This entry covers 16 crystals of space group Pm. Their band gap, mean nearest-neighbour distance and lattice parameter b come from PBE+D3(BJ) calculations run in VASP.

| crystal | band gap (eV) | mean nearest-neighbour distance (Å) | b (Å) |
|---|---|---|---|
| Cd2Bi2BrClO4 | 2.769 | 2.2790 | 4.2076 |
| Sb4SeS3I4 | 1.413 | 2.7380 | 4.0691 |
| Sb8Te3Se2S7 | 0.538 | 2.6199 | 3.9601 |
| Sb8TeSe5S6 | 0.708 | 2.6223 | 3.9358 |
| Al4Te2SeS | 0.991 | 2.4596 | 3.8664 |
| Al2Ga2In4Se5S3 | 0.899 | 2.4624 | 3.8186 |
| GaIn3S4 | 0.830 | 2.4552 | 3.7982 |
| ScVAs3I3 | 0.000 | 2.6304 | 3.7319 |
| VInP2Br2 | 0.178 | 2.5049 | 3.5129 |
| Ti4Te2Se5S | 0.000 | 2.5542 | 3.4855 |
| VWMo2Te8 | 0.000 | 2.7140 | 3.4696 |
| Mo4Te7Se | 0.000 | 2.7026 | 3.4424 |
| Mo4Te3Se2S3 | 0.601 | 2.4950 | 3.3131 |
| TaNbW2Se4S4 | 0.000 | 2.4652 | 3.2924 |
| TiW3Se6S2 | 0.000 | 2.4683 | 3.2746 |
| Mo4Te2SeS5 | 0.316 | 2.4628 | 3.2496 |

Crystals with a larger band gap mostly have a larger lattice parameter b as well. Mo4Te3Se2S3 does not fit this tendency. Its band gap is larger than that of ScVAs3I3 (0.601 eV against 0.000 eV), yet its lattice parameter b is smaller (3.3131 Å against 3.7319 Å). Mo4Te2SeS5 and Ti4Te2Se5S are a further exception. Mo4Te2SeS5 has the larger band gap (0.316 eV against 0.000 eV), yet its lattice parameter b is smaller (3.2496 Å against 3.4855 Å). Splitting the table helps here: 3 crystals contain tungsten, with a mean band gap of 0.000 eV, against 0.711 eV for the others.